**Volume per atom, net spin moment per atom and density calculated for crystals that contain titanium**

We calculated the volume per atom, net spin moment per atom and density of 10 crystals that contain titanium with PBE, using SIESTA, and collect the results in the table below. The mean atomic mass is determined by the composition and is therefore not an outcome of the calculations.

```
crystal    structure  volume per atom (Å³)  net moment per atom (μB)  density (g/cm³)  mean atomic mass (u)
TiBrCl        P4/nmm                  22.5                      0.67            4.014                    54
TiCo       CsCl type                  13.3                      0.42            6.686                    53
Ti2MnCo       P4/mmm                  13.2                      0.04            6.614                    52
HfTi2NbO8       C2/m                  11.6                      0.05            5.920                    41
Sr2TiMnO6     P4/mmm                  11.8                      0.30            5.259                    37
TiNbO4         I-4m2                  12.6                      0.11            4.496                    34
TiNbV2O8        Cmm2                  10.7                      0.25            4.774                    31
TiMnO4          Cmmm                  10.1                      0.50            4.580                    28
TiV3O8          Imm2                  10.2                      0.25            4.468                    27
TiAlO3           R3c                   9.8                      0.20            4.168                    25
```

Among the crystals considered, TiBrCl has the largest volume per atom (22.5 Å³), whereas TiAlO3 has the smallest volume per atom (9.8 Å³). In general, the mean atomic mass increases with the volume per atom, so that a larger volume per atom mostly goes along with a higher mean atomic mass. This trend is not without exceptions. TiNbO4 has a larger volume per atom than HfTi2NbO8 (12.6 Å³ against 11.6 Å³), yet its mean atomic mass is lower (34 u against 41 u). A mean volume per atom of 11.0 Å³ is found for the 7 crystals that contain oxygen, and one of 16.3 Å³ for all others.